## Notes on defect formation energy and gap between filled and empty levels of point defects in crystals that contain aluminium

Below are the defect formation energy and gap between filled and empty levels for 13 point defects in crystals that contain aluminium. All values are my own calculations, done with PBE in ABINIT.

| crystal | crystal structure | defect | defect formation energy (eV) | gap between filled and empty levels (eV) |
|---|---|---|---|---|
| AlIn2N3 | Cmc2_1 | H interstitial, cell of 25 atoms | 1.41 | 0.00 |
| Sc3Al4GaN8 | R-3m | N vacancy (next to 3 Al and 3 Sc), cell of 31 atoms | 3.96 | 0.00 |
| Al5BP6 | Cm | Al interstitial, cell of 37 atoms | 1.70 | 0.00 |
| AlGa3B2P6 | Pm | P-on-Ga antisite (site 3 of 3), cell of 24 atoms | 2.01 | 0.00 |
| LiAlO2 | R-3m | Li vacancy, cell of 63 atoms | 4.79 | 0.00 |
| Al3GaO6 | Cm | Al vacancy (site 2 of 3), cell of 29 atoms | 12.07 | 0.00 |
| ScAlMgO4 | R3m | Mg vacancy, +0.5% biaxial strain in the (0001) plane, cell of 27 atoms | 8.61 | 0.03 |
| AlH3 | Fd-3m | H vacancy, cell of 63 atoms | 1.26 | 0.57 |
| Al5CuS8 | F-43m | S vacancy (next to 3 Al and 1 Cu), cell of 27 atoms | 3.78 | 0.81 |
| ScAlSb2 | R3m | Sc-on-Al antisite, cell of 28 atoms | -0.62 | 0.98 |
| Al5GaAs5P | Pm | Ga-on-Al antisite (site 1 of 5), cell of 24 atoms | 0.33 | 1.37 |
| AlGaIn2O6 | P-6m2 | Ga-on-In antisite, cell of 30 atoms | -0.38 | 1.53 |
| Al3Ga2InP6 | P31m | In-on-Al antisite, cell of 36 atoms | 0.87 | 1.53 |

As a rule in this table, a higher defect formation energy goes together with a smaller gap between filled and empty levels. The Mg vacancy in ScAlMgO4 and the H interstitial in AlIn2N3 go against this. The Mg vacancy in ScAlMgO4 has the higher defect formation energy of the two, 8.61 eV compared with 1.41 eV, but its gap between filled and empty levels, 0.03 eV, is larger than the 0.00 eV of the H interstitial in AlIn2N3.

All defects here are neutral. Energies refer to atoms exchanged with the pure elements.